The table lists the bulk modulus and band gap of 7 crystals of 5 elements, calculated with PBE+D3(BJ) in VASP. The mean atomic mass is not a calculated result but follows from the formula.

<table>
<tr><th>crystal</th><th>structure</th><th>bulk modulus (GPa)</th><th>mean atomic mass (u)</th><th>band gap (eV)</th></tr>
<tr><td>Al2GaB3P3N3</td><td>P-62m</td><td>81</td><td>24.25</td><td>0.19</td></tr>
<tr><td>AlGa2B3P3N3</td><td>P-62m</td><td>81</td><td>27.82</td><td>0.23</td></tr>
<tr><td>Al2GaB3As3N3</td><td>P-62m</td><td>79</td><td>35.24</td><td>0.53</td></tr>
<tr><td>AlGa2B3As3N3</td><td>P-62m</td><td>77</td><td>38.80</td><td>0.54</td></tr>
<tr><td>ZrHf2TiBr4N4</td><td>Fmm2</td><td>42</td><td>72.64</td><td>1.39</td></tr>
<tr><td>ZrHfSn2Se4S4</td><td>C2/m</td><td>36</td><td>79.27</td><td>0.00</td></tr>
<tr><td>ZrHf2TeSeS4</td><td>Cm</td><td>33</td><td>87.00</td><td>0.34</td></tr>
</table>

Where the mean atomic mass is higher, the bulk modulus is usually lower. Crystals that contain boron, 4 in number, average 80 GPa in bulk modulus. The remaining ones average 37 GPa.